Data on crystals that contain bismuth: band gap and effective electron mass

The table below lists the band gap and effective electron mass of 7 crystals that contain bismuth, all calculated with PBE in VASP 6.6.1.

```
crystal     structure  band gap (eV)  electron mass (mₑ)
Ba2NaLiBi2      P-62m            0.4               0.073
Cs2TlBiBr6      Fm-3m            1.8               0.252
Cs2PdBiAs        Amm2            0.5               0.308
BiClO          P4/nmm            2.6               0.387
Ag3BiS3           R3c            0.9               0.446
LaSc2BiO6      P4/mmm            1.8               0.857
LuAlBi2O6          R3            2.9               1.125
```

In general, a larger effective electron mass goes along with a larger band gap in this set. Ag3BiS3 and Cs2TlBiBr6 go against this: Ag3BiS3 has the larger effective electron mass of the two (0.446 mₑ against 0.252 mₑ), yet its band gap is smaller (0.9 eV against 1.8 eV). With PBE, calculated band gaps tend to fall below the measured values.